The 12 crystals of the NiAs type in the following table are characterised by their formation energy, lattice parameter c and shear modulus, each value being the result of a calculation with PET-OMAD-S in UPET.

| crystal | formation energy (eV/atom) | c (Å) | shear modulus (GPa) |
|---|---|---|---|
| InAu | −0.2194 | 5.500 | 16 |
| SiSn | 0.3231 | 6.916 | 23 |
| PdTe | −0.3529 | 5.602 | 24 |
| GeTe | −0.0347 | 7.116 | 27 |
| YTe | −1.3948 | 7.727 | 29 |
| PdGe | −0.4092 | 5.530 | 31 |
| PdSi | −0.4715 | 5.405 | 40 |
| ZrSi | −0.5437 | 6.964 | 42 |
| InN | 0.3178 | 5.642 | 43 |
| PtSn | −0.5928 | 5.439 | 46 |
| PtSi | −0.6160 | 5.281 | 56 |
| SiC | 0.4533 | 4.730 | 175 |

Among these crystals the formation energy is highest for SiC, at 0.4533 eV/atom, and lowest for YTe, at −1.3948 eV/atom. In this table the formation energy does not follow the shear modulus in any evident manner.